### Crystals of space group I4/mmm that contain boron compared by lattice parameter a, basal-plane product of resistivity and mean free path and basal-plane Drude plasma energy

Here we compare lattice parameter a, basal-plane product of resistivity and mean free path and basal-plane Drude plasma energy for 7 crystals of space group I4/mmm that contain boron. The values come from calculations with r2SCAN, run in the unnamed code.

\begin{tabular}{lrrr}
\hline
crystal & a (Å) & basal-plane product of resistivity and mean free path (×10⁻¹⁶ Ω m²) & basal-plane Drude plasma energy (eV) \\
\hline
LaNi2B2C & 3.78 & 10.30 & 4.921 \\
LaRh2B2C & 3.88 & 12.59 & 4.828 \\
YB2 & 3.76 & 13.56 & 4.518 \\
Li2YB2C & 3.57 & 13.61 & 4.435 \\
LaPt2B2C & 3.88 & 14.14 & 4.687 \\
LaCo2B2 & 3.58 & 16.43 & 3.588 \\
Sc2BC2 & 3.33 & 20.69 & 2.941 \\
\hline
\end{tabular}

- Split the table in two. The 4 crystals that contain lanthanum average 3.78 Å in lattice parameter a, the others 3.55 Å.
- In most cases, the lattice parameter a is larger when the basal-plane Drude plasma energy is higher. This is a tendency, not a law.
- Not every crystal fits. LaNi2B2C has a higher basal-plane Drude plasma energy than LaPt2B2C (4.921 eV against 4.687 eV), but a smaller lattice parameter a (3.78 Å against 3.88 Å).